**Point defects in crystals that contain aluminium: defect formation energy and maximum gap near the Fermi level**

The table lists the defect formation energy and maximum gap near the Fermi level of 10 point defects in crystals that contain aluminium, calculated with r2SCAN in GPAW 26.7.0.

| crystal | crystal structure | defect | defect formation energy (eV) | max. gap near the Fermi level (eV) |
|---|---|---|---|---|
| MgAlInO4 | Imma | Mg vacancy, cell of 27 atoms | 8.96 | 2.272 |
| Al7GaSb4As4 | Cm | As-on-Sb antisite (site 2 of 4), cell of 32 atoms | -0.67 | 0.990 |
| AlIn3N4 | Pm | Al-on-In antisite (site 2 of 3), cell of 32 atoms | -3.06 | 0.925 |
| Al4AsP3 | Pm | P vacancy (site 1 of 3), cell of 31 atoms | 4.87 | 0.919 |
| Al3In2Sb3As2 | Cm | As-on-In antisite (next to 4 Sb), cell of 30 atoms | 1.49 | 0.770 |
| AlIn2SbP2 | Imm2 | In-on-Al antisite, cell of 30 atoms | 0.36 | 0.717 |
| Al4GaSb2As3 | Imm2 | As-on-Al antisite (next to 2 As and 2 Sb), cell of 30 atoms | 2.15 | 0.664 |
| AlInAs2 | R3m | In interstitial, cell of 29 atoms | 3.82 | 0.539 |
| AlIn5N6 | P3m1 | Al-on-In antisite (site 2 of 5), cell of 36 atoms | -2.78 | 0.503 |
| Al2GaBAs4 | Pm | As vacancy (site 2 of 4), cell of 31 atoms | 3.67 | 0.395 |

The highest defect formation energy was found for the Mg vacancy in MgAlInO4, at 8.96 eV. The lowest defect formation energy belonged to the Al-on-In antisite in AlIn3N4, at -3.06 eV. In these results, maximum gap near the Fermi level and defect formation energy did not appear to be related in any clear way. The Al-on-In antisite in AlIn3N4 and the P vacancy in Al4AsP3 had nearly the same maximum gap near the Fermi level (0.925 eV and 0.919 eV), but their defect formation energy differed clearly (-3.06 eV against 4.87 eV).